This table gives 10 crystals that contain bismuth with their transverse speed of sound, minimum optical phonon frequency, mean nearest-neighbour distance and Poisson's ratio, calculated in SevenNet with SevenNet-0.

| crystal | structure | transverse speed of sound (km/s) | min. optical phonon at Γ (cm⁻¹) | mean nearest-neighbour distance (Å) | Poisson's ratio |
|---|---|---|---|---|---|
| Ni3Sn2Bi2 | Cm | 1.4 | 58.9 | 2.64 | 0.40 |
| Na6BiAs | P-6m2 | 1.4 | 40.0 | 3.04 | 0.35 |
| Th2BiPTe2 | P-4m2 | 1.5 | 30.3 | 3.17 | 0.36 |
| La2PdPtBi2 | R3m | 1.5 | 46.5 | 3.00 | 0.35 |
| MnBiS2Cl | C2/m | 1.8 | 33.0 | 2.59 | 0.30 |
| TaSn2BiO6 | R-3 | 1.8 | −72.6 | 2.13 | 0.35 |
| Bi4PIO4 | C2/m | 1.8 | −44.0 | 2.46 | 0.26 |
| Sc2TiBiO6 | R3 | 2.8 | 66.3 | 2.07 | 0.34 |
| Al2RuBiO6 | R3 | 2.9 | 109.2 | 1.95 | 0.32 |
| Li2TaBiO6 | R3 | 2.9 | 129.8 | 2.00 | 0.22 |

Transverse speed of sound tends to be lower where Poisson's ratio is higher. One exception: the Poisson's ratio of Th2BiPTe2 is higher than that of Na6BiAs, 0.36 against 0.35, yet its transverse speed of sound, 1.5 km/s, is higher than 1.4 km/s. Poisson's ratio is highest for Ni3Sn2Bi2 (0.40) and lowest for Li2TaBiO6 (0.22).

The negative values are imaginary phonon frequencies. They indicate that the structure is not stable in this form.